The reflectance at 589 nm, density, lattice parameter c and formation energy of crystals of space group P-31m

The reflectance at 589 nm, density, lattice parameter c and formation energy of 7 crystals of space group P-31m are shown below. They were computed with VASP 6.6.1 at the PBEsol level.

| crystal | reflectance at 589 nm (%) | density (g/cm³) | c (Å) | formation energy (eV/atom) |
|---|---|---|---|---|
| W2Si | 53.66 | 12.531 | 5.5336 | 0.559 |
| BaW2O6 | 7.39 | 7.257 | 5.4303 | -2.316 |
| Mo2Si | 56.88 | 7.040 | 5.4056 | 0.283 |
| SrBi2O6 | 20.08 | 6.929 | 5.3450 | -1.459 |
| CaW2O6 | 8.41 | 7.216 | 5.2388 | -2.317 |
| SrW2O6 | 8.25 | 7.177 | 5.1436 | -2.307 |
| MgW2O6 | 12.06 | 8.098 | 4.7026 | -2.188 |

The table shows a tendency. The higher the reflectance at 589 nm, the higher the formation energy, in most cases. Compare Mo2Si and W2Si. The reflectance at 589 nm is 56.88 % for Mo2Si and 53.66 % for W2Si. The formation energy is 0.283 eV/atom for Mo2Si and 0.559 eV/atom for W2Si. So Mo2Si has the higher reflectance at 589 nm but the lower formation energy. The reflectance at 589 nm ranges from 7.39 % for BaW2O6 to 56.88 % for Mo2Si.